Listed here are 13 crystals of three elements together with their elastic constant C13, transverse speed of sound and mean nearest-neighbour distance. The calculations used PET-OMAD-S as implemented in UPET.

| crystal | C13 (GPa) | transverse speed of sound (km/s) | mean nearest-neighbour distance (Å) |
|---|---|---|---|
| LiBi6Se8 (R-3) | 28 | 1.3 | 2.849 |
| Tl3SbSe3 (R3m) | 19 | 1.0 | 2.817 |
| Hg2TeSe (P-4m2) | 40 | 1.3 | 2.712 |
| Sc5GaAs6 (P4/mmm) | 30 | 2.9 | 2.690 |
| HfV4Si3 (I4/mcm) | 86 | 3.7 | 2.452 |
| AlBSb2 (R3m) | 36 | 2.7 | 2.377 |
| ScInN2 (P-3m1) | 97 | 4.2 | 2.271 |
| In6PN5 (P31m) | 75 | 2.6 | 2.188 |
| Li2HfF6 (P-31m) | 42 | 2.7 | 2.005 |
| NaIO4 (I4_1/a) | 18 | 1.7 | 1.950 |
| Li7SbO6 (R3) | 57 | 4.2 | 1.918 |
| LaVO4 (I4_1/amd) | 44 | 2.6 | 1.838 |
| WSeO6 (P4mm) | 63 | 3.4 | 1.720 |

As a rule, the entries with a higher transverse speed of sound are also those with a higher elastic constant C13. Sc5GaAs6 and In6PN5 go against this: Sc5GaAs6 has the higher transverse speed of sound of the two (2.9 km/s against 2.6 km/s), yet its elastic constant C13 is lower, 30 GPa against 75 GPa. For the 4 entries that contain selenium, the mean transverse speed of sound comes to 1.8 km/s, while the rest come to 3.0 km/s.